This table holds 6 crystals of space group R3m. Each row gives the band gap, volume per atom and effective hole mass, calculated with PBEsol in VASP.

```
crystal    band gap (eV)  volume per atom (Å³)  hole mass (mₑ)
Al7Sb4P3           0.338                25.300             0.3
GeSnN2             0.864                16.474             0.9
Na2Zr3Cl8          0.455                23.089             2.2
CsGeBr3            0.443                33.014             0.1
BeCdSeS            1.859                20.675             0.4
AgBiTe2            0.340                36.053             0.2
```

At the top of the band gap scale stands BeCdSeS, with 1.859 eV. At the bottom stands Al7Sb4P3, with 0.338 eV. The table shows a trend. The volume per atom is usually smaller in crystals whose band gap is larger. An exception is CsGeBr3 against Al7Sb4P3: CsGeBr3 has the larger band gap of the two (0.443 eV against 0.338 eV), yet its volume per atom of 33.014 Å³ is larger than that of Al7Sb4P3 (25.300 Å³). Al7Sb4P3 and AgBiTe2 match closely in band gap, at 0.338 eV and 0.340 eV. In volume per atom they differ clearly, with 25.300 Å³ and 36.053 Å³.